**Table of maximum gap near the Fermi level and maximum atomic spin moment for point defects in crystals that contain silicon**

This table gives the maximum gap near the Fermi level and maximum atomic spin moment of 12 point defects in crystals that contain silicon. The values come from SCAN calculations run in VASP 6.6.1. These calculations start from structures relaxed with PBEsol.

```
crystal     crystal structure                                      defect  max. gap near the Fermi level (eV)  max. spin moment of an atom (μB)
Si3N4                    P31c  Si vacancy (site 2 of 2), cell of 27 atoms                                3.59                              0.68
ScInSi2O7                  C2                   N-doped, cell of 33 atoms                                1.87                              0.57
Si3Ge2SnN8                 Pm   N vacancy (site 1 of 8), cell of 27 atoms                                0.92                              0.23
Si4SnC5                  P3m1            C interstitial, cell of 31 atoms                                0.73                              0.39
TiSi6C7                   R3m                                     4.76% B                                0.68                              0.34
Si3Ge3N8                   Cc                   B-doped, cell of 28 atoms                                3.67                              0.24
SiO2                       C2                  As-doped, cell of 36 atoms                                2.50                              0.39
TiSiO4                     C2                  Ta-doped, cell of 36 atoms                                4.10                              0.21
Si2GeO6                    C2                Ge vacancy, cell of 35 atoms                                3.04                              0.77
La2Si3N4O3            P-42_1m                                     16.7% B                                2.75                              0.17
Si7SnC8                   R3m                                     12.5% N                                0.61                              0.21
Si2SnO6                    C2                Sn vacancy, cell of 35 atoms                                1.86                              0.73
```

The largest value of the maximum gap near the Fermi level is 4.10 eV, for Ta-doped TiSiO4. The smallest is 0.61 eV, for Si7SnC8 with 12.5% N. In this table, the maximum atomic spin moment does not follow the maximum gap near the Fermi level in any clear way. The mean maximum gap near the Fermi level is 0.67 eV for the 3 crystals that contain carbon. It is 2.70 eV for the remaining crystals.